## Crystals of space group Pm: effective electron mass, density and effective hole mass

For 16 crystals of space group Pm, the effective electron mass, density and effective hole mass were calculated with r2SCAN+D3(BJ), using VASP 6.6.1, and are given in the following table.

| crystal | electron mass (mₑ) | density (g/cm³) | hole mass (mₑ) |
|---|---|---|---|
| Bi3SbTe4Se2 | 0.11 | 7.243 | 0.2 |
| GaIn3TeSe3 | 0.12 | 5.433 | 0.2 |
| Ga2In6Te3Se5 | 0.12 | 5.424 | 0.2 |
| Bi3SbTe6 | 0.12 | 7.294 | 0.2 |
| In8Se7S | 0.13 | 5.348 | 0.2 |
| GaIn3Se4 | 0.13 | 5.376 | 0.2 |
| In4Se3S | 0.13 | 5.249 | 0.3 |
| Bi5Sb3Se12 | 0.37 | 6.970 | 1.4 |
| Ga3SbTe4Se2 | 0.39 | 5.880 | 0.4 |
| Sb4Se3S3 | 0.39 | 5.229 | 0.9 |
| BaPb3O4 | 0.42 | 8.846 | 1.0 |
| HfPt3Se5S3 | 0.50 | 8.067 | 2.3 |
| WMoTe2Se2 | 0.54 | 8.286 | 1.3 |
| Bi4SeS3Cl4 | 0.63 | 6.032 | 0.9 |
| W3MoTe2SeS5 | 0.65 | 7.775 | 0.9 |
| MoSeS | 0.66 | 5.974 | 0.8 |

- The effective hole mass and the effective electron mass tend to rise together across the table.
- A counterexample is provided by Bi5Sb3Se12 and MoSeS. The effective hole mass is 1.4 mₑ for Bi5Sb3Se12 and 0.8 mₑ for MoSeS, so that of Bi5Sb3Se12 is larger. The effective electron mass is 0.37 mₑ for Bi5Sb3Se12 and 0.66 mₑ for MoSeS, so that of Bi5Sb3Se12 is smaller.
- The mean effective electron mass is 0.62 mₑ over the 3 crystals that contain molybdenum and 0.27 mₑ over the remaining ones.
- Of all crystals listed, MoSeS has the largest effective electron mass (0.66 mₑ) and Bi3SbTe4Se2 the smallest (0.11 mₑ).